## Computed formation energy, density, band gap and effective hole mass for crystals of four elements

The formation energy, density, band gap and effective hole mass of 14 crystals of four elements are listed in the table below. All values were calculated at the PBEsol level with VASP.

```json
[
  {"crystal": "YSc3Pt4Sb4 (P-43m)", "formation energy (eV/atom)": -1.193, "density (g/cm³)": 9.583, "band gap (eV)": 0.65, "hole mass (mₑ)": 0.20},
  {"crystal": "LuScIn2N4 (P2/m)", "formation energy (eV/atom)": -0.911, "density (g/cm³)": 8.475, "band gap (eV)": 1.66, "hole mass (mₑ)": 0.40},
  {"crystal": "BaHfIn2O6 (P4/mmm)", "formation energy (eV/atom)": -1.866, "density (g/cm³)": 7.862, "band gap (eV)": 0.95, "hole mass (mₑ)": 0.67},
  {"crystal": "KScHf2O6 (I-42m)", "formation energy (eV/atom)": -3.234, "density (g/cm³)": 7.180, "band gap (eV)": 3.21, "hole mass (mₑ)": 1.18},
  {"crystal": "AlGa3Ag4Te8 (C2)", "formation energy (eV/atom)": -0.242, "density (g/cm³)": 5.871, "band gap (eV)": 0.42, "hole mass (mₑ)": 0.12},
  {"crystal": "BaAlInO4 (R3m)", "formation energy (eV/atom)": -2.208, "density (g/cm³)": 5.761, "band gap (eV)": 1.65, "hole mass (mₑ)": 3.25},
  {"crystal": "Cd4Te2SeS (Amm2)", "formation energy (eV/atom)": -0.456, "density (g/cm³)": 5.611, "band gap (eV)": 0.39, "hole mass (mₑ)": 0.13},
  {"crystal": "ZnCd4HgS6 (Pm)", "formation energy (eV/atom)": -0.566, "density (g/cm³)": 5.257, "band gap (eV)": 0.73, "hole mass (mₑ)": 0.24},
  {"crystal": "YTi2NbO8 (I-4)", "formation energy (eV/atom)": -3.144, "density (g/cm³)": 5.205, "band gap (eV)": 2.45, "hole mass (mₑ)": 1.85},
  {"crystal": "MgZnCd2Se4 (Amm2)", "formation energy (eV/atom)": -0.738, "density (g/cm³)": 5.004, "band gap (eV)": 0.97, "hole mass (mₑ)": 0.23},
  {"crystal": "Mg2GeSnO4 (Cm)", "formation energy (eV/atom)": -1.790, "density (g/cm³)": 4.941, "band gap (eV)": 1.67, "hole mass (mₑ)": 0.64},
  {"crystal": "YAlAg2H8 (I-4)", "formation energy (eV/atom)": -0.039, "density (g/cm³)": 4.783, "band gap (eV)": 0.47, "hole mass (mₑ)": 0.81},
  {"crystal": "AlIn4AsP4 (R3m)", "formation energy (eV/atom)": -0.250, "density (g/cm³)": 4.573, "band gap (eV)": 0.50, "hole mass (mₑ)": 0.14},
  {"crystal": "ScCdPS (R3m)", "formation energy (eV/atom)": -0.810, "density (g/cm³)": 3.659, "band gap (eV)": 1.76, "hole mass (mₑ)": 1.69}
]
```

Crystals with a larger effective hole mass tend to have a larger band gap as well. A deviation is observed for YAlAg2H8 compared with MgZnCd2Se4. Its effective hole mass is larger (0.81 mₑ against 0.23 mₑ), but its band gap (0.47 eV) is smaller than that of MgZnCd2Se4 (0.97 eV). The trend is not followed by BaAlInO4 and KScHf2O6 either. With 3.25 mₑ, BaAlInO4 has the larger effective hole mass of the two (compared with 1.18 mₑ for KScHf2O6), but its band gap of 1.65 eV is smaller than that of KScHf2O6, 3.21 eV. The smallest effective hole mass is obtained for AlGa3Ag4Te8, with 0.12 mₑ, and the largest for BaAlInO4, with 3.25 mₑ. Band gaps calculated with PBEsol are usually smaller than measured ones. Calculations of this kind do not establish whether all of these crystals can be made, and some of them exist only on paper.